Comparing crystals that contain lead by volume per atom, formation energy and density

Each of the 8 crystals that contain lead in this table comes with its volume per atom, formation energy and density, as calculated with PBE in VASP 6.6.1. Expect slightly low densities here, since PBE usually gives volumes a little larger than measured. Not all of these crystals are necessarily real. Calculations of this kind do not show which ones can be made, and a few exist only on paper.

```
crystal	structure	volume per atom (Å³)	formation energy (eV/atom)	density (g/cm³)
Sc2PbSe4	Pnma	25.1	-1.36	5.794
Si5Ge3Pb4	P3m1	28.0	0.35	5.871
Ge7Pb5	P3	31.4	0.26	6.806
SrCaPb2O6	P4/mmm	15.5	-1.52	6.819
SnPb3Te3S	P4/mmm	33.1	-0.35	7.237
Pb7Se3S4	R3m	28.3	-0.55	7.602
PbZrO3	R3m	15.1	-2.51	7.638
BaGe2PbO6	P4/mmm	12.2	-1.68	7.954
```

A higher formation energy mostly comes with a larger volume per atom. Compare Si5Ge3Pb4 with SnPb3Te3S. Si5Ge3Pb4 has a higher formation energy, 0.35 eV/atom against -0.35 eV/atom, and still its volume per atom, at 28.0 Å³, is smaller than that of SnPb3Te3S, at 33.1 Å³. No crystal in the table exceeds the volume per atom of SnPb3Te3S, at 33.1 Å³, and none falls below that of BaGe2PbO6, at 12.2 Å³.